Minimum optical phonon frequency, density, volume per atom and maximum zone-centre phonon frequency without LO shift across a set of crystals that contain protactinium

For 8 crystals that contain protactinium I calculated the minimum optical phonon frequency, density, volume per atom and maximum zone-centre phonon frequency without LO shift with PBEsol, using the unnamed plane-wave code. The results are in the table.

```
crystal   structure  min. optical phonon at Γ (cm⁻¹)  density (g/cm³)  volume per atom (Å³)  max. phonon at Γ, no LO shift (cm⁻¹)
PaYO4      I4_1/amd                              138             8.43                12.611                                   655
PaIr3    Cu3Au type                              130            20.38                16.454                                   173
PaInRu2     Heusler                               98            12.65                17.978                                   163
PaPt3      P6_3/mmc                               56            19.27                17.581                                   159
PaSb2        P4/nmm                               56             9.98                26.307                                   165
PaNa3F8      I4/mmm                               50             4.64                13.466                                   533
PaCl4      I4_1/amd                               26             4.81                25.721                                   299
PaBr4      I4_1/amd                               11             6.01                30.409                                   190
```

The minimum optical phonon frequency and the volume per atom tended to move in opposite directions: where the minimum optical phonon frequency was higher, the volume per atom was mostly smaller. PaInRu2 and PaNa3F8 did not fit this. The minimum optical phonon frequency of PaInRu2 was higher (98 cm⁻¹ against 50 cm⁻¹), but its volume per atom was larger, 17.978 Å³ against 13.466 Å³. In terms of minimum optical phonon frequency, PaYO4 was at the top with 138 cm⁻¹ and PaBr4 at the bottom with 11 cm⁻¹.